**Table of electron affinity and effective hole mass for sheets that contain iodine**

Using Quantum ESPRESSO with PBE+D3(BJ), electron affinity and effective hole mass were computed for 7 sheets that contain iodine, and these values make up the table below.

| crystal | form | electron affinity (eV) | hole mass (mₑ) |
|---|---|---|---|
| AuI | 2 layers | 3.348 | 0.389 |
| MgI2 | single layer | 2.712 | 0.578 |
| LaIO | 2 layers | 3.123 | 0.583 |
| CdI2 | 3 layers | 3.982 | 0.605 |
| PbI2 | single layer | 3.746 | 1.137 |
| MgPb3I8 | 2 layers | 3.573 | 1.520 |
| LiIO4 | 2 layers | 6.344 | 2.252 |

Of all entries, LiIO4 shows the largest effective hole mass (2.252 mₑ), while AuI shows the smallest (0.389 mₑ). Next, set effective hole mass against electron affinity. On the whole, the crystals with a larger effective hole mass are those with a larger electron affinity. MgPb3I8 runs against this trend. Its effective hole mass is larger than that of CdI2 (1.520 mₑ against 0.605 mₑ), yet its electron affinity is smaller (3.573 eV against 3.982 eV).